For 8 crystals of space group I-4m2, the elastic constant C13, density, Debye temperature and shear modulus were calculated with PET-OMAD-S using UPET, and the results are collected in the table below.

```
crystal     C13 (GPa)  density (g/cm³)  elastic Debye temperature (K)  shear modulus (GPa)
Hg5Se4S            47              8.0                          144.0                 13.6
GaIn4Sb5           35              5.7                          193.5                 19.9
In2BSb3            44              5.9                          212.8                 22.5
GaIn4As5           43              5.5                          237.6                 25.5
Al2GaSbAs2         45              4.4                          307.5                 32.3
GaIn4P5            54              4.7                          303.0                 32.6
B3SbAs2            74              5.6                          529.7                 88.6
HfPtRuSi2         130             11.6                          380.0                 92.9
```

The shear modulus and the Debye temperature tend to increase together: crystals with a higher shear modulus mostly show a higher Debye temperature. Compared with Al2GaSbAs2, GaIn4P5 has the higher shear modulus (32.6 GPa against 32.3 GPa) and nevertheless the lower Debye temperature (303.0 K against 307.5 K), contrary to the tendency. The mean shear modulus is 25.1 GPa for the 4 crystals that contain indium and 56.9 GPa for those that do not.